### Calculated elastic constant C11 and effective electron mass for crystals that contain fluorine

Using r2SCAN in the unnamed code, we calculated the elastic constant C11 and effective electron mass of 12 crystals that contain fluorine, which the table below summarizes.

```
crystal           structure  C11 (GPa)  electron mass (mₑ)
La2AsClF2              P4mm     132.48                0.32
CsF               rock salt      50.92                0.42
KZnF3      cubic perovskite     144.48                0.46
KCdF3      cubic perovskite     128.64                0.47
Ba2SrF6               P-3m1      98.50                0.51
BaInBO3F2             P-62c     138.38                0.51
SrCa2F6               P-3m1     131.03                0.55
CaClF                P4/nmm     110.81                0.65
MnZnF6                Fm-3m     208.45                0.99
MgMnF6                Fm-3m     209.76                1.59
BaScBO3F2             P-62c     126.05                2.04
MnCoF6                  R-3      68.90                3.51
```

The highest elastic constant C11 in the set belongs to MgMnF6, at 209.76 GPa, while CsF has the lowest elastic constant C11, at 50.92 GPa. In this table, the effective electron mass and the elastic constant C11 vary largely independently of each other.